The table below lists the band gaps of 15 crystals of four elements, as I calculated them with r2SCAN in GPAW 26.7.0. All calculations start from structures that I relaxed earlier with PBEsol. No calculation was needed for the mean atomic mass, since the formula fixes it.

```
crystal	structure	mean atomic mass (u)	band gap (eV)
BaHfAl2O6	I-42m	46.6	3.869
Ba2ZrTiO6	Amm2	51.0	3.232
LuYSc2O6	P4/mmm	45.0	2.986
Ba2ZrTiO6	Fm-3m	51.0	2.822
ScGaCu2O4	P-3m1	38.2	1.342
Cs2Ga2Br3Cl3	Fmm2	75.1	1.016
K2TaVO6	Fm-3m	40.6	0.975
AlGaCu2Te4	I-4	91.8	0.960
CsRbPtI6	F-43m	130.5	0.537
BaNi2SbAs	I4mm	90.3	0.000
TaW2Mo2C5	P-6m2	80.1	0.000
Ba2SrRuSe6	R-3	93.7	0.000
VMnBiAs	P3m1	97.4	0.000
CoNi2AuGe4	Pm	83.0	0.000
ScNbGe2Te8	Cm	108.7	0.000
```

- With a band gap of 0.975 eV for K2TaVO6 and 0.960 eV for AlGaCu2Te4, the two are close in band gap. Their mean atomic mass, however, is 40.6 u and 91.8 u.
- Where the band gap is larger, the mean atomic mass tends to be lower.
- I note Ba2ZrTiO6 (Amm2) and K2TaVO6 as one departure from the rule. The band gap of Ba2ZrTiO6 (Amm2) (3.232 eV) is larger than that of K2TaVO6 (0.975 eV), and still its mean atomic mass, 51.0 u, is higher than 40.6 u.
- For the crystals that contain oxygen, 6 in all, the band gap averages 2.538 eV, while the others average 0.279 eV.

Calculations of this kind do not show whether all of these crystals can be made, and some of them exist only on paper.